Crystals of space group Fm-3m that contain oxygen: effective electron mass and lattice parameter a

Calculations with revTPSS in VASP gave the effective electron mass and lattice parameter a of 12 crystals of space group Fm-3m that contain oxygen, which are listed in the table.

```
crystal    electron mass (mₑ)   a (Å)
Mg2NbAlO6                0.30  7.6317
Ca2NbAlO6                0.83  7.7274
Na2TaNbO6                0.40  7.9326
Sr2ZnTeO6                0.23  7.9826
Rb2TaNbO6                0.39  8.1039
SrCaSn2O6                0.20  8.1239
Na2NbBiO6                0.25  8.1612
Cs2TaNbO6                0.40  8.2488
K2NbBiO6                 0.24  8.2500
Sr2CdWO6                 2.02  8.2716
CaMoPb2O6                0.70  8.3091
Ba2ZrPbO6                0.37  8.5249
```

The lattice parameter a was largest for Ba2ZrPbO6 and smallest for Mg2NbAlO6, with values of 8.5249 Å and 7.6317 Å. Knowing the lattice parameter a of a crystal here gave no clear indication of its effective electron mass.